# Crystals of the NiAs type that contain tellurium: mean nearest-neighbour distance, lattice parameter c and density

The mean nearest-neighbour distance, lattice parameter c and density in the following table were computed in UPET 0.3.1 with PET-MAD-S 1.6, for 6 crystals of the NiAs type that contain tellurium.

| crystal | mean nearest-neighbour distance (Å) | c (Å) | density (g/cm³) |
|---|---|---|---|
| CdTe | 3.058 | 7.147 | 6.97 |
| MgTe | 2.974 | 6.883 | 4.79 |
| NbTe | 2.821 | 7.541 | 8.49 |
| ZnTe | 2.881 | 6.653 | 6.70 |
| BeTe | 2.694 | 6.050 | 5.80 |
| HgTe | 3.071 | 7.397 | 9.43 |

On the whole, the density tends to be higher where the lattice parameter c is larger. This does not hold for MgTe and ZnTe. Although MgTe has a larger lattice parameter c, 6.883 Å against 6.653 Å, its density of 4.79 g/cm³ is lower than the 6.70 g/cm³ of ZnTe. The density rises steadily along the series ZnTe 6.70 g/cm³, CdTe 6.97 g/cm³, HgTe 9.43 g/cm³, in which one element descends its group of the periodic table.